## Results for point defects in crystals that contain aluminium: substitution energy, change in volume per atom and distance to the site's neighbours

Calculations with r2SCAN in VASP 6.6.1 provided the substitution energy, change in volume per atom and distance to the site's neighbours of the 7 point defects in crystals that contain aluminium collected in the following table.

| crystal | crystal structure | defect | substitution energy (eV) | change in volume (%) | mean distance to neighbours (Å) |
|---|---|---|---|---|---|
| CaAl8Au4Si | P4mm | Pt-doped, cell of 28 atoms | -1.166 | -0.5 | 2.49 |
| ZrAl3 | I4/mmm | Hf-doped, cell of 32 atoms | 0.382 | -0.3 | 2.89 |
| TiAl | C2/m | Nb-doped, cell of 36 atoms | 0.338 | 0.2 | 2.86 |
| AlCu | WC type | Li-doped, cell of 36 atoms | -0.059 | 0.5 | 2.68 |
| AlIn2As3 | I-4m2 | Se-doped, cell of 30 atoms | 0.463 | 1.2 | 2.67 |
| Al6C3N2 | R-3m | P-doped, cell of 44 atoms | 1.609 | 2.7 | 2.19 |
| Al | I4/mmm | Pb-doped, cell of 36 atoms | 1.844 | 3.0 | 2.97 |

The substitution energy and the change in volume per atom vary largely in the same direction: a higher substitution energy usually coincides with a larger change in volume per atom. A counterexample is provided by Hf-doped ZrAl3 and Li-doped AlCu. With a substitution energy of 0.382 eV, Hf-doped ZrAl3 exceeds the -0.059 eV of Li-doped AlCu in this respect, yet its change in volume per atom is smaller: -0.3 %, as opposed to 0.5 % for Li-doped AlCu. The largest change in volume per atom in the table belongs to Pb-doped Al, with 3.0 %. The smallest change in volume per atom is that of Pt-doped CaAl8Au4Si, with -0.5 %.